**Crystals of space group P4/mmm: calculated net spin moment per atom and degree of spin polarisation near the Fermi level**

The table lists the net spin moment per atom and degree of spin polarisation near the Fermi level of 10 crystals of space group P4/mmm, as calculated with PBE in GPAW. It should be kept in mind that the mean atomic mass is given by the formula alone.

| crystal | mean atomic mass (u) | net moment per atom (μB) | degree of spin polarisation (%) |
|---|---|---|---|
| Mn6GeSn | 65 | 1.56 | 2.32 |
| MnAl2W | 73 | 0.62 | 4.72 |
| Fe7Ni | 56 | 2.21 | 13.52 |
| InFePd6 | 101 | 0.54 | 16.67 |
| MnFeCo6 | 58 | 1.71 | 17.73 |
| BeFeNi2 | 46 | 0.79 | 21.28 |
| AlNi6Ru | 60 | 0.47 | 22.15 |
| MgTiCu2 | 50 | 0.12 | 23.06 |
| AlNi6Ge | 56 | 0.12 | 42.53 |
| CrAlNi6 | 54 | 0.16 | 60.64 |

A tendency is seen for the degree of spin polarisation near the Fermi level to fall as the net spin moment per atom rises: a larger net spin moment per atom mostly goes with a lower degree of spin polarisation near the Fermi level. An exception is found in MnFeCo6 and MnAl2W: the net spin moment per atom of MnFeCo6 is larger (1.71 μB against 0.62 μB), yet its degree of spin polarisation near the Fermi level is higher (17.73 % against 4.72 %). The degree of spin polarisation near the Fermi level ranges from 2.32 % for Mn6GeSn to 60.64 % for CrAlNi6. Among the crystals, 3 contain manganese. Their mean degree of spin polarisation near the Fermi level is 8.26 %, against 28.55 % for the remainder.